Table: density of states near the Fermi level and work function of films that contain gallium

Below: density of states near the Fermi level and work function for 7 films that contain gallium, as calculated with PBE in SIESTA. Before these runs, the structures had been relaxed using PBEsol.

| crystal | crystal structure | film | DOS within 0.2 eV of the Fermi level (states/eV per atom) | work function (eV) |
|---|---|---|---|---|
| Ga2RhRu(110) | Heusler | 10.6 Å | 0.5 | 4.54 |
| Ta2AlGa(110) | Pmmm | 11.6 Å | 0.5 | 4.43 |
| Ta9Ga4Pb2(100) | – | 10 Å, Pb at the surface | 0.6 | 3.82 |
| Ta3Ga2(100) | – | 10 Å, Ga at the surface | 0.7 | 4.07 |
| GaRu2Bi(001) | P2_1 | 10.1 Å | 1.0 | 4.03 |
| V2Ga5(100) | P4/mbm | 4.4 Å | 1.2 | 4.14 |
| AlGaRu2(110) | P4/mmm | 4.2 Å | 1.6 | 4.43 |

The work function was largest for Ga2RhRu(110) (4.54 eV) and smallest for Ta9Ga4Pb2(100) (3.82 eV). No clear tendency linked the work function to the density of states near the Fermi level among these crystals.